**Crystals with the cubic perovskite structure, calculated lattice parameter a and density**

Calculations with CHGNet 0.3.0 in the chgnet package were performed for 10 crystals with the cubic perovskite structure, and the resulting lattice parameter a and density are collected in the table below. The mean atomic mass is included for reference. It is obtained from the formula, not from the calculations.

```
crystal  a (Å)  mean atomic mass (u)  density (g/cm³)
KTaSe3   5.154                 91.39             5.54
CsPbF3   4.912                 79.42             5.56
KTaS3    4.855                 63.25             4.59
SrZrO3   4.198                 45.37             5.09
HfPbO3   4.154                 86.74            10.05
CaHfO3   4.102                 53.31             6.41
KNbO3    4.057                 36.00             4.47
KTaO3    4.029                 53.61             6.81
YScO3    4.027                 36.37             4.62
MgMnO3   3.732                 25.45             4.06
```

Crystals with a larger lattice parameter a mostly have a higher mean atomic mass as well. KTaS3 and HfPbO3 run against this tendency. Although KTaS3 has the larger lattice parameter a (4.855 Å, compared with 4.154 Å for HfPbO3), its mean atomic mass of 63.25 u is lower than the 86.74 u of HfPbO3. Another deviation is observed for SrZrO3 relative to KTaO3. The lattice parameter a of SrZrO3 is larger (4.198 Å versus 4.029 Å), whereas the mean atomic mass of SrZrO3, at 45.37 u, is lower than that of KTaO3, at 53.61 u. The mean lattice parameter a is 4.043 Å among the 7 crystals that contain oxygen and 4.974 Å among those that do not.